Below are substitution energy and change in volume per atom of 11 point defects in crystals that contain cadmium, all computed with MACE-MPA-0 using MACE.

```
crystal       crystal structure                      defect  substitution energy (eV)  change in volume (%)
CdSnSb2                     R3m  Ga-doped, cell of 28 atoms                     −0.20                −1.034
Cd3Hg3Te4Se2                 Cm  Au-doped, cell of 24 atoms                      0.22                −1.301
CsCdF3         cubic perovskite  Hg-doped, cell of 35 atoms                      2.30                 0.985
Cd3HgS4                    Amm2  Al-doped, cell of 32 atoms                     −1.89                −1.842
Al8CdCu3                   Cmmm  Au-doped, cell of 24 atoms                     −0.72                 2.077
Cd2HgS3                    Imm2  Cl-doped, cell of 30 atoms                     −0.58                 1.072
CdHgS2                   Pna2_1  Se-doped, cell of 32 atoms                     −0.05                 0.843
In2CdO4                  spinel  Ga-doped, cell of 28 atoms                     −0.67                −2.182
ZnCd6Se3S4                  R3m   P-doped, cell of 42 atoms                      1.32                 0.238
InCdSbTe                    R3m  As-doped, cell of 28 atoms                     −0.18                −1.429
ZnCdGe2P4                   I-4  In-doped, cell of 32 atoms                      0.23                 0.378
```

Across these crystals, the change in volume per atom says little about the substitution energy. Values of substitution energy run from −1.89 eV (Al-doped Cd3HgS4) up to 2.30 eV (Hg-doped CsCdF3). Neutral defects only. Atoms are exchanged with the pure elements.